**Computed minimum optical phonon frequency, maximum zone-centre phonon frequency without LO shift and band gap for a set of crystals of space group Cmmm**

The following table gathers calculated values of the minimum optical phonon frequency, maximum zone-centre phonon frequency without LO shift and band gap for 6 crystals of space group Cmmm. All of them come from BLYP calculations carried out in SIESTA 5.4.2.

| crystal | min. optical phonon at Γ (cm⁻¹) | max. phonon at Γ, no LO shift (cm⁻¹) | band gap (eV) |
|---|---|---|---|
| VRuO4 | -302.3 | 673.98 | 0.000 |
| TiSiO4 | 56.8 | 813.10 | 1.062 |
| NbRe | 126.6 | 214.38 | 0.000 |
| ZrSiO4 | 147.1 | 796.70 | 1.333 |
| HfSiO4 | 148.7 | 814.84 | 1.760 |
| NbMo | 170.1 | 220.57 | 0.000 |

As a rule, crystals with a higher maximum zone-centre phonon frequency without LO shift also tend to have a larger band gap, though the tendency is not strict. A counterexample is provided by TiSiO4 and ZrSiO4. With a maximum zone-centre phonon frequency without LO shift of 813.10 cm⁻¹, TiSiO4 lies above ZrSiO4 at 796.70 cm⁻¹, but its band gap, at 1.062 eV, is smaller than the 1.333 eV found for ZrSiO4. For the 3 crystals that contain silicon, the band gap averages 1.385 eV. The other crystals in the table average 0.000 eV. In the series TiSiO4 1.062 eV, ZrSiO4 1.333 eV, HfSiO4 1.760 eV, only one element changes, moving down a group of the periodic table, and the band gap rises at every step. In phonon tables of this kind, a negative frequency should be read as an imaginary one, which tells us that the structure is not stable in this form.